This table holds calculated values of the formation energy, density and maximum zone-centre phonon frequency without LO shift for 8 crystals of space group Amm2, obtained with MACE-MPA-0 in MACE 0.3.16.

| crystal | formation energy (eV/atom) | density (g/cm³) | max. phonon at Γ, no LO shift (cm⁻¹) |
|---|---|---|---|
| WPN3 | −0.1997 | 6.283 | 985 |
| CaTi2SnO6 | −2.8985 | 4.320 | 795 |
| ScNb2VB4 | −0.6792 | 6.089 | 736 |
| ZrNbGe2O6 | −2.2364 | 4.863 | 648 |
| ScPb2BiO6 | −1.7454 | 8.260 | 570 |
| Zr2HfTiN2 | −1.2498 | 7.989 | 501 |
| In2W2PC | 0.2455 | 10.536 | 381 |
| Ge3Pb4C | 0.5946 | 7.738 | 352 |

The density ranges from 4.320 g/cm³ for CaTi2SnO6 to 10.536 g/cm³ for In2W2PC. Crystals with a higher maximum zone-centre phonon frequency without LO shift tend to have a lower density, though the relation is not strict.

WPN3 and ZrNbGe2O6 go against this tendency: WPN3 has the higher maximum zone-centre phonon frequency without LO shift (985 cm⁻¹ against 648 cm⁻¹), yet its density is higher (6.283 g/cm³ against 4.863 g/cm³). Averaged over the 3 crystals that contain oxygen, the density is 5.814 g/cm³, compared with 7.727 g/cm³ for the rest.